## Electron affinity and ionisation energy of films that contain tellurium

Below are electron affinity and ionisation energy of 18 films that contain tellurium. All values were calculated with HSE06 using VASP. The calculations used structures previously relaxed with PBEsol.

| crystal | crystal structure | film | electron affinity (eV) | ionisation energy (eV) |
|---|---|---|---|---|
| KAgTe(100) | P4/nmm | 14.2 Å | 2.377 | 4.0 |
| GeSn4Te5(11-20) | R-3m | 8.8 Å | 3.849 | 4.6 |
| Pb4TeSe2S(110) | P4mm | 6.1 Å | 3.014 | 4.6 |
| KNaLi2Te2(110) | Pmma | 9.3 Å | 1.977 | 4.8 |
| Ge4SnTe4Se(11-20) | R3m | 8.4 Å | 3.889 | 4.9 |
| Ge3TeSeS(11-20) | P3m1 | 6.0 Å | 4.022 | 4.9 |
| GeTe(11-20) | R3m | 6.2 Å | 4.197 | 5.0 |
| Ge2TeS(010) | Cm | 11.9 Å | 3.928 | 5.0 |
| Pb2TeSe(11-20) | R-3m | 4.4 Å | 3.216 | 5.1 |
| Sb4Te3Se3(010) | C2/m | 8.3 Å | 3.891 | 5.2 |
| In2TeS(100) | Pmn2_1 | 4.2 Å | 4.088 | 5.7 |
| BeTe(110) | zinc blende | 9.9 Å | 3.514 | 5.7 |
| YAgTe2(100) | P-42_1m | 6.9 Å | 3.791 | 5.8 |
| CdHgTeS(11-20) | – | 9 Å, S at the surface | 4.591 | 5.9 |
| Zn2TeS(11-20) | P3m1 | 8.1 Å | 3.021 | 6.0 |
| Ti3Sn3Te2S10(110) | – | 8 Å, Te at the surface | 5.251 | 6.0 |
| MgCdTeS(11-20) | R3m | 4.3 Å | 3.114 | 6.6 |
| Mg2TeSe(11-20) | – | 9 Å, Se at the surface | 3.134 | 6.7 |

The ionisation energy ranges from 4.0 eV for KAgTe(100) to 6.7 eV for Mg2TeSe(11-20). Ionisation energy and electron affinity look unrelated across these entries. 5 entries contain germanium. Their ionisation energy averages 4.9 eV, compared with 5.5 eV for the others.